Let me start with what is in the table: 8 crystals of three elements and their shear modulus and minimum optical phonon frequency, each value from a MACE calculation with MACE-MPA-0.

<table>
<tr><th>crystal</th><th>structure</th><th>shear modulus (GPa)</th><th>min. optical phonon at Γ (cm⁻¹)</th></tr>
<tr><td>CoNiPt2</td><td>Pmm2</td><td>82.0</td><td>91</td></tr>
<tr><td>FeCoB2</td><td>P2_1/m</td><td>149.9</td><td>173</td></tr>
<tr><td>Co5Ru3Si8</td><td>Cm</td><td>93.7</td><td>104</td></tr>
<tr><td>Cr2AlSi</td><td>P6_3/mmc</td><td>45.8</td><td>48</td></tr>
<tr><td>ScNbB4</td><td>Pmmm</td><td>201.1</td><td>208</td></tr>
<tr><td>Cs4SnO4</td><td>C2/c</td><td>7.8</td><td>21</td></tr>
<tr><td>Al4Ni3Pt</td><td>Pm</td><td>60.7</td><td>97</td></tr>
<tr><td>Ga2InC2</td><td>I4/mmm</td><td>38.1</td><td>60</td></tr>
</table>

If we look down the shear modulus column, ScNbB4 has the highest shear modulus, 201.1 GPa, while Cs4SnO4 has the lowest shear modulus, 7.8 GPa. As a rough rule in this table, a higher minimum optical phonon frequency goes along with a higher shear modulus, with some exceptions. One exception is Al4Ni3Pt against CoNiPt2: Al4Ni3Pt has the higher minimum optical phonon frequency (97 cm⁻¹ against 91 cm⁻¹), yet its shear modulus is lower, 60.7 GPa against 82.0 GPa.